## Results for crystals that contain zinc: elastic constant C44, elastic constant C12 and Young's modulus

The table lists the elastic constant C44, elastic constant C12 and Young's modulus of 18 crystals that contain zinc, calculated with MACE-MPA-0 in MACE 0.3.16.

```
crystal               C44 (GPa)  C12 (GPa)  Young's modulus (GPa)
ZnCo3N (Pm-3m)               83      153.3                  234.7
MgZn3O4 (P4/mmm)             95       93.7                  196.6
ZnIn2SnO6 (R3)               45      126.1                  142.4
Mn2Zn3Ni (P4/mmm)           106       52.1                  136.3
ZnGeO3 (R-3)                 21      141.5                  128.3
MgZnO2 (R3m)                 39       92.4                  121.2
YTaZnRe (F-43m)              48      122.7                  114.8
Zn3FeNi3Ge (P4mm)            52      115.4                  113.4
Zn4CuO5 (R3m)                26      104.7                   91.2
Mg2Zn2HgO5 (R3m)             24       77.6                   90.1
Ca3ZnO (Pm-3m)               38       33.8                   67.1
Mg6ZnS7 (I-4m2)              29       31.0                   55.8
Mg2Zn2CdSe5 (R3m)            16       35.1                   49.6
Zn4Hg4Te3SeS4 (P3m1)         14       35.3                   45.0
LiZnGe (P6_3mc)              14       49.8                   44.9
MgZnTe2 (R3m)                13       29.2                   42.2
Ac2ZnSn (Heusler)            16       31.5                   32.5
MgZnPb2Sb4 (I-4)             13       35.3                   24.9
```

No crystal here exceeds ZnCo3N in Young's modulus, and none falls below MgZnPb2Sb4. Crystals with a higher Young's modulus tend to have a higher elastic constant C44 as well, though not without exception. Compare ZnGeO3 and Ca3ZnO: the first has the higher Young's modulus, 128.3 GPa against 67.1 GPa, but its elastic constant C44 is lower, 21 GPa against 38 GPa.